Band gaps across a set of crystals of space group Pm that contain sulfur

We take 7 crystals of space group Pm that contain sulfur and compare their band gaps, calculated with LDA using PySCF. Before these calculations, the structures had been relaxed with rVV10. The formula alone gives the mean atomic mass. It does not depend on the calculations.

| crystal | mean atomic mass (u) | band gap (eV) |
|---|---|---|
| Pb4TeSeS2 | 137.44 | 0.3 |
| Sn4TeSeS2 | 93.19 | 0.5 |
| Sn4Se3S | 92.98 | 0.6 |
| Ge2SnPbSe2S2 | 86.65 | 0.7 |
| Ge2SnPbS4 | 74.93 | 1.0 |
| Ge4TeSeS2 | 70.15 | 0.7 |
| Ge4Se3S | 69.94 | 0.9 |

The largest band gap belongs to Ge2SnPbS4, at 1.0 eV, and the smallest band gap to Pb4TeSeS2, at 0.3 eV. Mean atomic mass and band gap roughly move against each other: where the mean atomic mass is higher, the band gap is mostly smaller. Ge2SnPbS4 breaks this: its mean atomic mass is higher than that of Ge4TeSeS2, 74.93 u against 70.15 u, yet its band gap is larger, 1.0 eV against 0.7 eV. Split the table: the 4 crystals that contain germanium average 0.8 eV in band gap, the remaining ones 0.5 eV.